Computed band gaps for crystals of space group Cm

For 8 crystals of space group Cm, the band gaps were calculated with LDA in ABINIT 10.8.3 and are given in the table. Before these calculations, the structures were relaxed with PBEsol. The mean atomic mass is not a result of the calculations but follows from the formula.

| crystal | mean atomic mass (u) | band gap (eV) |
|---|---|---|
| AgSnSb3 | 118 | 0.000 |
| Nb2AsP3 | 59 | 0.000 |
| NbAsP | 66 | 0.000 |
| Al3GaP4 | 34 | 1.522 |
| Rb3TaNb2O9 | 51 | 2.213 |
| Li3TaNb2O9 | 35 | 2.704 |
| GaAl3N4 | 26 | 3.544 |
| AlGaB2N4 | 22 | 4.003 |

Crystals with a larger band gap tend to have a lower mean atomic mass. An exception appears when Rb3TaNb2O9 is compared with Al3GaP4. With a band gap of 2.213 eV against 1.522 eV, Rb3TaNb2O9 has the larger band gap, while its mean atomic mass (51 u) is higher than that of Al3GaP4 (34 u). Measured band gaps are usually larger than those calculated with LDA. The calculations say nothing about whether each crystal can actually be made. Several of them are hypothetical.